**Volume per atom and density of states near the Fermi level for a set of crystals that contain rhodium**

In this table, 13 crystals that contain rhodium appear with their volume per atom and density of states near the Fermi level. None of the numbers were measured. All were calculated with r2SCAN in GPAW 26.7.0.

| crystal | volume per atom (Å³) | DOS within 0.2 eV of the Fermi level (states/eV per atom) |
|---|---|---|
| Rh3Pb2Se2 (R-3m) | 20.173 | 0.452 |
| SrRh2 (cubic Laves) | 19.180 | 1.035 |
| NbRh (P4/mmm) | 15.735 | 0.795 |
| HfRhSi (P-62m) | 15.706 | 0.532 |
| PtRhMo6 (P4/mmm) | 15.309 | 0.907 |
| PtRh (R-3m) | 14.691 | 1.648 |
| TaRh3 (Cu3Au type) | 14.614 | 0.504 |
| NbRh3 (Cu3Au type) | 14.602 | 0.533 |
| NiRh2Ge3 (P-3m1) | 13.791 | 0.487 |
| Al2RhRu (P4/mmm) | 13.317 | 0.344 |
| CoCuRhIr (P3m1) | 13.006 | 0.621 |
| LiRh2As (Heusler) | 12.904 | 0.528 |
| TaCo2Rh (P4/mmm) | 12.760 | 0.650 |

Knowing the density of states near the Fermi level of a crystal here says little about its volume per atom.